A look at films that contain aluminium through their density of states near the Fermi level and work function

Here are 13 films that contain aluminium, each with its density of states near the Fermi level and work function as calculated by PBE. The calculations were run in CP2K 2026.2. The crystal structures used here had been relaxed beforehand with a different method, PBEsol.

| crystal | crystal structure | film | DOS within 0.2 eV of the Fermi level (states/eV per atom) | work function (eV) |
|---|---|---|---|---|
| Al3Co(111) | Cu3Au type | 13.0 Å | 0.449 | 4.475 |
| Al12W(001) | Im-3 | 7.5 Å | 0.394 | 4.040 |
| TaAlOs2(110) | Heusler | 8.7 Å | 0.596 | 4.735 |
| Al4CuRh(100) | I422 | 6.0 Å | 0.636 | 4.434 |
| Ba3Al2Si2(100) | Immm | 10.6 Å | 0.857 | 2.964 |
| AlCuRu2(100) | Pmn2_1 | 8.6 Å | 0.873 | 4.905 |
| MgAlAg(001) | – | 10 Å, Al at the surface | 0.289 | 4.207 |
| Ti2Al3Ga3(100) | – | 8 Å, Al at the surface | 0.734 | 4.510 |
| ZrAl3(100) | I4/mmm | 10.0 Å | 0.428 | 4.407 |
| AlNiCuRh(110) | Pmm2 | 6.4 Å | 0.869 | 4.870 |
| Al2CoNi(001) | P2_1 | 13.7 Å | 0.691 | 4.504 |
| Al3CoPtIr(110) | P4mm | 4.1 Å | 1.050 | 4.907 |
| Al2Cu(10-10) | CdI2 type | 4.9 Å | 0.463 | 4.507 |

As a rule of thumb, the density of states near the Fermi level follows the work function here. A crystal whose work function is larger mostly has a density of states near the Fermi level that is higher. One exception is Al3Co(111). Its work function of 4.475 eV is larger than the 2.964 eV of Ba3Al2Si2(100), but its density of states near the Fermi level, at 0.449 states/eV per atom, is lower than that of Ba3Al2Si2(100), at 0.857 states/eV per atom. No crystal here exceeds Al3CoPtIr(110) in work function, which reaches 4.907 eV, and none falls below Ba3Al2Si2(100), at 2.964 eV.